## Crystals of space group Fm-3m that contain chlorine: minimum optical phonon frequency, bulk modulus and effective hole mass

The table below lists 7 crystals of space group Fm-3m that contain chlorine. For each crystal it gives the minimum optical phonon frequency, bulk modulus and effective hole mass. All values were calculated with PBEsol in VASP.

```
crystal     min. optical phonon at Γ (cm⁻¹)  bulk modulus (GPa)  hole mass (mₑ)
Cs2AgAsCl6                               47               33.46             0.4
Rb2AgBiCl6                              -51               30.28             0.4
MgAg6Cl8                                 32               47.17             0.7
Cs2YAgCl6                                10               29.95             0.8
Cs2LiBiCl6                               25               22.46             1.5
Cs2TeCl6                                 44               11.08             2.1
Cs2PtCl6                                 49               11.69             3.3
```

The bulk modulus is highest for MgAg6Cl8. Its value is 47.17 GPa. The bulk modulus is lowest for Cs2TeCl6. Its value is 11.08 GPa. There is a tendency in the table. Crystals with a larger effective hole mass generally show a lower bulk modulus. It holds for most crystals, but not necessarily for all.

Take MgAg6Cl8 and Rb2AgBiCl6 as a counterexample. Their effective hole mass values are 0.7 mₑ and 0.4 mₑ. Their bulk modulus values are 47.17 GPa and 30.28 GPa. So MgAg6Cl8 has the larger effective hole mass, but its bulk modulus is higher. Now split the table into two groups. 4 crystals contain silver. Their mean bulk modulus is 35.22 GPa. The remaining crystals have a mean bulk modulus of 15.08 GPa. Check the table for negative phonon frequencies first. A negative number marks an imaginary frequency. If the table has one, the structure is not stable as it stands.